### Films that contain fluorine: electron affinity, ionisation energy and band gap

The table lists 11 films that contain fluorine together with their electron affinity, ionisation energy and band gap, as calculated with LDA in VASP 6.6.1. Before these calculations, we relaxed all structures with PBEsol.

```json
[
  {"crystal": "CsF(110)", "crystal structure": "rock salt", "film": "12.6 Å", "electron affinity (eV)": 1.0, "ionisation energy (eV)": 5.501, "band gap (eV)": 4.524},
  {"crystal": "CaF2(001)", "crystal structure": "Pnma", "film": "10.4 Å", "electron affinity (eV)": 1.4, "ionisation energy (eV)": 8.091, "band gap (eV)": 6.649},
  {"crystal": "BaIF(100)", "crystal structure": "P4/nmm", "film": "13.8 Å", "electron affinity (eV)": 1.7, "ionisation energy (eV)": 5.375, "band gap (eV)": 3.674},
  {"crystal": "PbF2(010)", "crystal structure": "Pnma", "film": "7.7 Å", "electron affinity (eV)": 2.7, "ionisation energy (eV)": 6.918, "band gap (eV)": 4.263},
  {"crystal": "BaCdAsF(100)", "crystal structure": "P4/nmm", "film": "13.1 Å", "electron affinity (eV)": 2.9, "ionisation energy (eV)": 3.770, "band gap (eV)": 0.897},
  {"crystal": "SnPbF4(001)", "crystal structure": "–", "film": "8 Å, Sn at the surface", "electron affinity (eV)": 2.9, "ionisation energy (eV)": 6.627, "band gap (eV)": 3.712},
  {"crystal": "SnF2(001)", "crystal structure": "P4_12_12", "film": "10.2 Å", "electron affinity (eV)": 2.9, "ionisation energy (eV)": 5.724, "band gap (eV)": 2.806},
  {"crystal": "PbClF(100)", "crystal structure": "P4/nmm", "film": "6.1 Å", "electron affinity (eV)": 3.3, "ionisation energy (eV)": 6.455, "band gap (eV)": 3.144},
  {"crystal": "LaTeF(100)", "crystal structure": "P4/nmm", "film": "10.6 Å", "electron affinity (eV)": 3.4, "ionisation energy (eV)": 4.518, "band gap (eV)": 1.151},
  {"crystal": "CdPbF4(001)", "crystal structure": "–", "film": "8 Å, Cd at the surface", "electron affinity (eV)": 4.1, "ionisation energy (eV)": 7.591, "band gap (eV)": 3.529},
  {"crystal": "NaAsF6(001)", "crystal structure": "Fm-3m", "film": "12.1 Å", "electron affinity (eV)": 5.1, "ionisation energy (eV)": 9.989, "band gap (eV)": 4.920}
]
```

Where the ionisation energy is higher, the band gap is usually larger too. A case that breaks the pattern is CdPbF4(001) next to CsF(110). Its ionisation energy is higher, 7.591 eV compared with 5.501 eV, and still its band gap is smaller, 3.529 eV compared with 4.524 eV. None of the other crystals reaches the band gap of CaF2(001), which is 6.649 eV, and none goes below that of BaCdAsF(100), which is 0.897 eV.